### Crystals that contain fluorine compared by band gap, elastic constant C11 and bulk modulus

This table covers 13 crystals that contain fluorine and gives band gap, elastic constant C11 and bulk modulus for each. The values come from PBE calculations run in the unnamed plane-wave code.

\begin{tabular}{lrrrr}
\hline
crystal & structure & band gap (eV) & C11 (GPa) & bulk modulus (GPa) \\
\hline
KAlF4 & I-4m2 & 6.4 & 31 & 17.65 \\
Na4LiF5 & I4/mmm & 6.1 & 86 & 46.79 \\
SrClF & P4/nmm & 5.9 & 82 & 46.97 \\
Cs2RbF3 & I4/mmm & 5.2 & 35 & 21.38 \\
PbF2 & fluorite & 4.4 & 102 & 66.55 \\
Rb2ClF & P4/mbm & 4.4 & 31 & 14.43 \\
Li2MnF6 & P4\_2/mnm & 2.4 & 81 & 48.55 \\
LuYSe2F2 & R-3m & 1.8 & 122 & 68.20 \\
La2AsClF2 & P4mm & 0.3 & 116 & 66.31 \\
Ag2F & CdI2 type & 0.0 & 93 & 79.75 \\
ScHF & half-Heusler & 0.0 & 143 & 95.63 \\
Li2F & CdI2 type & 0.0 & 74 & 31.57 \\
PdPtF6 & R-3 & 0.0 & 32 & 26.09 \\
\hline
\end{tabular}

Elastic constant C11 and bulk modulus go together, as a rule. A higher elastic constant C11 mostly comes with a higher bulk modulus. Exceptions exist. Take Na4LiF5: its elastic constant C11, 86 GPa, is higher than that of Li2MnF6, 81 GPa. Yet its bulk modulus, 46.79 GPa, is lower than that of Li2MnF6, 48.55 GPa. No crystal in the table exceeds ScHF in bulk modulus, at 95.63 GPa. None falls below Rb2ClF, at 14.43 GPa.